## Point defects in crystals that contain manganese: density of states near the Fermi level and maximum atomic spin moment

The table lists density of states near the Fermi level and maximum atomic spin moment for 6 point defects in crystals that contain manganese. All values were calculated with PBEsol in FLEUR. Before these calculations, the structures had been relaxed with PBE.

\begin{tabular}{lrrrr}
\hline
crystal & crystal structure & defect & DOS within 0.4 eV of the Fermi level (states/eV per atom) & max. spin moment of an atom (μB) \\
\hline
Mn2Co3Ni3 & P-4m2 & 16.7\% Zn & 1.3 & 3.0 \\
MnCo2Ge & Heusler & Ge vacancy, cell of 31 atoms & 0.6 & 2.8 \\
TiMnP2 & P-3m1 & 25\% Se & 0.7 & 2.8 \\
Mn2Al5 & P4/mbm & 25\% Zn & 0.5 & 2.0 \\
Mn3Co3Ge2 & Amm2 & 25\% Zn & 1.2 & 2.0 \\
VMnAlC & P-6m2 & 25\% Sn & 0.8 & 1.4 \\
\hline
\end{tabular}

Knowing the density of states near the Fermi level of a crystal in this table says little about its maximum atomic spin moment. Of all crystals in the table, Mn2Co3Ni3 with 16.7% Zn has the highest density of states near the Fermi level, with 1.3 states/eV per atom. Mn2Al5 with 25% Zn has the lowest, with 0.5 states/eV per atom.